**Table of elastic constant C12 and elastic constant C13: crystals of three elements**

PET-OMat-S calculations in UPET gave the elastic constant C12 and elastic constant C13 listed here for 17 crystals of three elements.

```
crystal             C12 (GPa)  C13 (GPa)
K3Cd2Cl7 (I4/mmm)       11.31       14.5
LiAlTe2 (I-42d)         19.31       24.0
Pb6SeS5 (P-3m1)         25.42       38.0
Hg3TeSe2 (P3m1)         27.38       23.9
CoSnSb2 (R3m)           48.28       36.7
NiAgSb2 (P-3m1)         63.28       59.7
Ti5VC4 (P-3m1)          76.46       48.8
Zn2Ga2C3 (R3m)         111.70       84.7
Fe3Au3O8 (R32)         112.11      134.6
PrRh3C2 (P6/mmm)       128.16      165.0
NiRuSi4 (R-3m)         132.13      124.0
Al6CoRh (P-6m2)        139.36       50.4
La2MoO6 (P-31m)        147.94       99.7
Co2NiPt (P4/mmm)       158.06      128.1
HfNb4C3 (P6_3/mmc)     161.05      115.2
TaVC2 (R-3m)           165.33      175.7
TaCu2Ru (P4/mmm)       223.18      147.9
```

Of all entries, TaCu2Ru has the highest elastic constant C12, at 223.18 GPa, while K3Cd2Cl7 has the lowest, at 11.31 GPa. The elastic constant C13 mostly rises with the elastic constant C12: a higher elastic constant C12 tends to come with a higher elastic constant C13. The trend fails for HfNb4C3 against PrRh3C2. With the higher elastic constant C12 (161.05 GPa against 128.16 GPa), HfNb4C3 has the lower elastic constant C13 (115.2 GPa against 165.0 GPa).